# Crystals that contain tantalum: density of states near the Fermi level, volume per atom and density

For 14 crystals that contain tantalum we calculated the density of states near the Fermi level, volume per atom and density with rev-vdW-DF2 in VASP, and the table collects those values. Keep in mind that the mean atomic mass comes from the formula, not from the calculations.

| crystal | structure | mean atomic mass (u) | DOS within 0.2 eV of the Fermi level (states/eV per atom) | volume per atom (Å³) | density (g/cm³) |
|---|---|---|---|---|---|
| TaNbTe4 | P-6m2 | 130.7 | 1.0 | 26.88 | 8.08 |
| TaReTeSe3 | P3m1 | 121.9 | 0.9 | 22.45 | 9.02 |
| TaReSe4 | P-6m2 | 113.8 | 0.8 | 21.08 | 8.97 |
| TaWTe3S | P3m1 | 129.9 | 0.7 | 24.03 | 8.98 |
| TaMoSe4 | Cm | 98.8 | 0.6 | 21.02 | 7.80 |
| TaWTe2Se2 | P-6m2 | 129.7 | 0.6 | 23.65 | 9.10 |
| HfTaNbSe6 | P3m1 | 102.9 | 0.5 | 22.62 | 7.55 |
| TaMo2Te4Se2 | P3m1 | 115.7 | 0.5 | 24.88 | 7.72 |
| TaWSe2S2 | P-6m2 | 97.8 | 0.5 | 19.92 | 8.15 |
| Ta3VC4 | Pm-3m | 80.2 | 0.4 | 10.70 | 12.46 |
| Ta3NbC4 | I4/mmm | 85.5 | 0.3 | 11.19 | 12.68 |
| TaWO4 | I-4m2 | 71.5 | 0.2 | 11.35 | 10.45 |
| TaP | WC type | 106.0 | 0.1 | 15.80 | 11.14 |
| TaAs | WC type | 127.9 | 0.1 | 17.43 | 12.19 |

A crystal with a higher density of states near the Fermi level here usually also has a larger volume per atom, though it isn't a strict rule. Not every crystal fits, though. TaReSe4 has a density of states near the Fermi level of 0.8 states/eV per atom against 0.5 states/eV per atom for TaMo2Te4Se2, but its volume per atom, at 21.08 Å³, is smaller than the 24.88 Å³ of TaMo2Te4Se2. Averaged over the 5 crystals that contain tellurium, the density of states near the Fermi level is 0.7 states/eV per atom, while the others come to 0.4 states/eV per atom.